The table below lists the shear modulus, maximum zone-centre phonon frequency without LO shift and transverse speed of sound of 14 crystals that contain silver, all of which I calculated with PET-OMat-S in UPET 0.3.1.

```
crystal             shear modulus (GPa)  max. phonon at Γ, no LO shift (cm⁻¹)  transverse speed of sound (km/s)
Ag12Sn3Sb (Pmm2)                     16                                 136.8                               1.3
NiAgSn8 (C222)                       12                                 166.9                               1.3
ZnInAgTe3 (Cm)                       14                                 173.7                               1.6
ZnAg3 (Cmmm)                         22                                 180.1                               1.5
FeAg3 (Pmm2)                         33                                 181.2                               1.9
CrAgTe2 (P-3m1)                      15                                 186.5                               1.4
In3NiAg (P3m1)                       26                                 189.2                               1.8
MgZrTlAg (F-43m)                     21                                 194.1                               1.6
CuAgPt (P3m1)                        54                                 214.0                               2.0
Fe3CoAg4Pt4 (Pmm2)                   55                                 223.6                               2.0
AgS3 (Im-3m)                         29                                 238.8                               2.4
NiCu2Ag (P-3m1)                      46                                 262.2                               2.2
AgSbS2 (R3m)                         10                                 302.3                               1.4
Al3NiAg (P3m1)                       63                                 353.1                               3.5
```

I found the highest maximum zone-centre phonon frequency without LO shift for Al3NiAg, at 353.1 cm⁻¹, while the lowest belongs to Ag12Sn3Sb, at 136.8 cm⁻¹. When I compared the transverse speed of sound with the maximum zone-centre phonon frequency without LO shift, a higher transverse speed of sound was most of the time linked to a higher maximum zone-centre phonon frequency without LO shift. For FeAg3 and AgSbS2, the relation is reversed. The transverse speed of sound of FeAg3 is higher (1.9 km/s against 1.4 km/s), but its maximum zone-centre phonon frequency without LO shift is lower (181.2 cm⁻¹ against 302.3 cm⁻¹).